Here you find 9 films with (100) faces, each with its surface energy and work function. These numbers come from PBEsol calculations run in Quantum ESPRESSO 7.5.

```
crystal        crystal structure    film  surface energy (J/m²)  work function (eV)
FeBiI(100)                Pmn2_1   9.3 Å                   0.53                4.16
BaCu2AsP(100)               I4mm   8.2 Å                   0.72                4.09
IrTe2(100)                  C2/m  10.0 Å                   0.73                4.77
Li2Au5(100)                 C2/m   9.4 Å                   0.81                4.15
CaSi(100)                   Cmcm   6.7 Å                   1.14                3.54
NiCu(100)                   C2/m   9.9 Å                   2.38                4.56
CoIrSi2(100)                P2_1   9.1 Å                   2.53                4.88
Ti2N(100)                 rutile   4.9 Å                   2.94                3.41
TaVN2(100)                  Imm2   5.7 Å                   3.40                4.29
```

Looking at the surface energy column, the values range from 0.53 J/m² for FeBiI(100) up to 3.40 J/m² for TaVN2(100). Knowing the work function of a crystal here does not tell you much about its surface energy.